## Calculated elastic constant C12, Young's modulus and elastic constant C44 of crystals of three elements

Listed are 10 crystals of three elements with their elastic constant C12, Young's modulus and elastic constant C44, as calculated with PET-OMAD-S in UPET 0.3.1.

```
crystal                C12 (GPa)  Young's modulus (GPa)  C44 (GPa)
Ca5Br8Cl2 (P4/n)           24.08                     41       14.1
Zn2TeS (P-4m2)             24.13                     75       35.0
Mg2FeH6 (Fm-3m)            30.19                    148       57.3
Zn3Te2Se (P3m1)            35.87                     64       21.3
Ga4InAs5 (R3m)             37.49                     83       28.7
CdAgSb (half-Heusler)      65.44                     20       12.0
HfTiC (R3m)                74.48                    157       36.4
Si3GeC2 (I-4m2)            96.44                    198      104.5
MoSiN2 (R-3m)             178.29                    550      213.4
TaVC2 (P4/mmm)            244.58                    425      123.4
```

In most cases the elastic constant C12 is higher where the Young's modulus is higher. The tendency does not hold for Zn2TeS and CdAgSb: the Young's modulus of Zn2TeS is higher (75 GPa against 20 GPa), while its elastic constant C12 is lower (24.13 GPa against 65.44 GPa).